For 7 crystals that contain sodium, the Poisson's ratio, formation energy, elastic constant C44 and elastic constant C13 were computed with MACE-MPA-0, using MACE 0.3.16. The results are given in the table.

| crystal | Poisson's ratio | formation energy (eV/atom) | C44 (GPa) | C13 (GPa) |
|---|---|---|---|---|
| NaPt2S3 (R-3m) | 0.358 | -0.615 | 5 | 26.1 |
| Cs2K3NaTeO2 (P-4m2) | 0.309 | -1.062 | 6 | 12.2 |
| NaCu3O2 (R-3m) | 0.458 | -0.729 | 6 | 58.9 |
| Na5Sr2As3 (I4/mmm) | 0.266 | -0.595 | 16 | 16.6 |
| NaCrS2 (R-3m) | 0.271 | -0.942 | 27 | 33.0 |
| NaRu2BiO6 (P4/mmm) | 0.372 | -1.158 | 39 | 150.5 |
| Na2SrSnO4 (P-6m2) | 0.374 | -1.875 | 41 | 27.0 |

The elastic constant C44 and the formation energy tend to move in opposite directions here: a higher elastic constant C44 usually comes with a lower formation energy. Na5Sr2As3 and Cs2K3NaTeO2 go against this trend. Na5Sr2As3 has the higher elastic constant C44 of the two (16 GPa against 6 GPa), yet its formation energy (-0.595 eV/atom) is higher than that of Cs2K3NaTeO2 (-1.062 eV/atom). Averaged over the 4 crystals that contain oxygen, the formation energy is -1.206 eV/atom. For the remaining crystals the mean is -0.717 eV/atom. Na5Sr2As3 has the highest formation energy in the table (-0.595 eV/atom), and Na2SrSnO4 the lowest (-1.875 eV/atom).